The table lists 11 films that contain calcium with their electron affinity, ionisation energy and minimum direct gap. All values were calculated with PBE0@PBE in GPAW. The structures were relaxed beforehand with PBEsol.

```
crystal          crystal structure    film  electron affinity (eV)  ionisation energy (eV)  minimum direct gap (eV)
BaCaF4(11-20)                 R-3m  10.3 Å                   0.434                    8.51                     8.08
CaPbTe2(11-20)                R-3m   9.0 Å                   2.662                    5.31                     2.90
CaLiAlF6(11-20)               P312   7.5 Å                   1.492                   10.68                     9.19
CaMg2Bi2(0001)               P-3m1   7.6 Å                   2.632                    4.54                     1.91
CaH2(010)                     Pnma   5.3 Å                   0.567                    5.30                     4.83
CaZnF4(010)                   Cmmm   7.1 Å                   2.402                   10.51                     8.10
Ca2BrCl3(11-20)              P-6m2   9.4 Å                   1.324                    7.43                     6.10
CaSO4(110)                   F-43m   9.0 Å                   1.835                    8.38                     6.56
Ca4SiGe(101)                P4/mmm   8.2 Å                   1.512                    3.44                     2.03
Ca2OsH6(111)                 Fm-3m   8.3 Å                   0.615                    5.08                     4.59
SrCaO4(100)                   I422   7.3 Å                   0.690                    5.34                     4.65
```

Of all the crystals here, CaLiAlF6(11-20) has the highest ionisation energy: 10.68 eV. At the other end sits Ca4SiGe(101), with 3.44 eV. On the whole, a crystal with a higher ionisation energy also has a larger minimum direct gap. This is a tendency, not a law. CaPbTe2(11-20) is an exception. Its ionisation energy is higher than that of CaH2(010) (5.31 eV against 5.30 eV). Yet its minimum direct gap is smaller: 2.90 eV against 4.83 eV. The mean ionisation energy is 9.90 eV for the 3 crystals that contain fluorine, and 5.60 eV for the rest.